The table lists the Debye temperature and mean nearest-neighbour distance of 19 crystals of space group Pm-3m, calculated with r2SCAN in VASP.

```
crystal,elastic Debye temperature (K),mean nearest-neighbour distance (Å)
KB6,1038.67,1.879
CaB6,935.93,1.868
TiCr3N4,904.23,2.096
HfV3C4,775.98,2.146
Sc3InN4,748.67,2.277
Zr4CN3,693.92,2.309
AlIn3N4,580.37,2.274
Ta4C3N,573.47,2.226
ScIn3N4,560.06,2.315
Sc3GaO,521.82,2.354
Hf3InN4,466.09,2.284
Co4N,452.03,2.008
Ca4SeS3,429.84,2.882
Sr3SnO,312.80,2.790
Sn3PbS4,268.13,2.927
SrPb3S4,243.74,2.995
Ba3GeO,239.31,2.907
Sb,215.01,3.086
Pb4Te3S,192.24,3.204
```

On the whole, the mean nearest-neighbour distance falls as the Debye temperature rises, though not in every case. A counterexample is Zr4CN3, whose Debye temperature of 693.92 K is higher than the 452.03 K of Co4N, while its mean nearest-neighbour distance, 2.309 Å, is larger than the 2.008 Å found for Co4N. In the table, the largest mean nearest-neighbour distance belongs to Pb4Te3S (3.204 Å) and the smallest mean nearest-neighbour distance to CaB6 (1.868 Å).